## The density of states near the Fermi level, surface energy and band gap of films that contain tellurium from calculation

The table lists the density of states near the Fermi level, surface energy and band gap of 9 films that contain tellurium. All values were calculated with PBEsol in GPAW 26.7.0.

| crystal | crystal structure | film | DOS within 0.2 eV of the Fermi level (states/eV per atom) | surface energy (J/m²) | band gap (eV) |
|---|---|---|---|---|---|
| CsTaTe3(10-10) | P6_3/mmc | 20.7 Å | 0.394 | 0.11 | 0.000 |
| Pt6Te5S(010) | Cm | 17.5 Å | 0.439 | 1.04 | 0.000 |
| CrCdTe2(010) | R3m | 8.9 Å | 0.306 | 0.22 | 0.000 |
| GaIn2Te2Se(11-20) | P3m1 | 6.3 Å | 0.180 | 0.39 | 0.000 |
| TlCu2Te2(100) | I4/mmm | 3.9 Å | 0.471 | 0.32 | 0.000 |
| NiTe(10-10) | NiAs type | 13.8 Å | 0.615 | 0.64 | 0.000 |
| PdTeSe(11-20) | P3m1 | 9.7 Å | 0.319 | 0.77 | 0.000 |
| ZnCuTe2(11-20) | P3m1 | 6.2 Å | 0.743 | 0.44 | 0.000 |
| ZrMoTe8(100) | P422 | 19.4 Å | 0.577 | 0.25 | 0.000 |

Pt6Te5S(010) has the highest surface energy of the table, 1.04 J/m². CsTaTe3(10-10) has the lowest, 0.11 J/m². In this table, the density of states near the Fermi level does not follow the surface energy in any clear way.